**Crystals of space group R-3m that contain selenium: Debye temperature, Young's modulus and minimum direct gap**

The table gives calculated Debye temperature, Young's modulus and minimum direct gap for 14 crystals of space group R-3m that contain selenium. The calculations were done in VASP at the PBEsol level.

| crystal | elastic Debye temperature (K) | Young's modulus (GPa) | minimum direct gap (eV) |
|---|---|---|---|
| Mg2SeS | 462.2 | 119.90 | 2.7 |
| Mg3ZnSe4 | 358.8 | 102.83 | 1.2 |
| MgCdSe2 | 301.4 | 92.79 | 0.8 |
| SrMgSe2 | 294.1 | 76.72 | 2.2 |
| KYSe2 | 264.4 | 62.01 | 2.6 |
| LiSbSe2 | 261.9 | 66.14 | 0.5 |
| NaInSe2 | 253.7 | 62.87 | 1.2 |
| CaPbSe2 | 242.6 | 75.81 | 1.3 |
| ScTlSe2 | 233.8 | 72.62 | 0.9 |
| CsYSe2 | 225.1 | 58.03 | 2.4 |
| LiBiSe2 | 224.0 | 62.35 | 0.9 |
| AgBiSe2 | 191.1 | 60.45 | 1.5 |
| Pb5Te4Se | 188.8 | 69.19 | 0.6 |
| LaTlSe2 | 186.5 | 53.68 | 2.0 |

Of all the crystals in the table, Mg2SeS has the highest Debye temperature (462.2 K) and LaTlSe2 the lowest (186.5 K). Most of the time, the crystals whose Debye temperature is higher are also the ones whose Young's modulus is higher. This does not hold for KYSe2 and ScTlSe2, though: the Debye temperature of KYSe2 is higher (264.4 K compared with 233.8 K), yet its Young's modulus is lower than that of ScTlSe2 (62.01 GPa compared with 72.62 GPa). We split the table into the 4 crystals that contain magnesium and the others. The mean Debye temperature is 354.1 K for the first group and 227.2 K for the second.